Results for crystals that contain molybdenum: density of states near the Fermi level and Fermi velocity

This page collects calculated density of states near the Fermi level and Fermi velocity for 11 crystals that contain molybdenum. The calculations used PBE as implemented in CP2K 2026.2. Before these calculations, all structures had been relaxed with PBEsol. Mean atomic masses come directly from the formulas, not from the calculations.

```
crystal     structure  mean atomic mass (u)  DOS within 0.2 eV of the Fermi level (states/eV per atom)  mean Fermi velocity (×10⁵ m/s)
NbWMo            P3m1                   124                                                      0.478                            8.21
TaWMo2        Heusler                   139                                                      0.453                            7.35
NbMoN2          P-3m1                    54                                                      0.380                            6.23
MoSiN2           R-3m                    38                                                      0.320                            5.69
WMoC2            Imm2                    76                                                      0.175                            5.45
VMoC2            R-3m                    43                                                      0.556                            5.18
TiTaMo2        P4/mmm                   105                                                      1.195                            4.66
ScNbMo2          P2/m                    82                                                      0.986                            4.08
IrMoSi   half-Heusler                   105                                                      0.702                            3.98
HfVMo2           P2/m                   105                                                      1.102                            3.94
Co3Mo      Cu3Au type                    68                                                      0.722                            2.61
```

The density of states near the Fermi level is highest for TiTaMo2 and lowest for WMoC2, with values of 1.195 states/eV per atom and 0.175 states/eV per atom. There is a general tendency for the density of states near the Fermi level to be lower in crystals where the Fermi velocity is higher. Compare NbWMo and WMoC2: the Fermi velocity of NbWMo is higher (8.21 ×10⁵ m/s against 5.45 ×10⁵ m/s), while its density of states near the Fermi level of 0.478 states/eV per atom is higher than the 0.175 states/eV per atom of WMoC2. The 3 crystals that contain tungsten have a mean density of states near the Fermi level of 0.369 states/eV per atom, the others one of 0.745 states/eV per atom.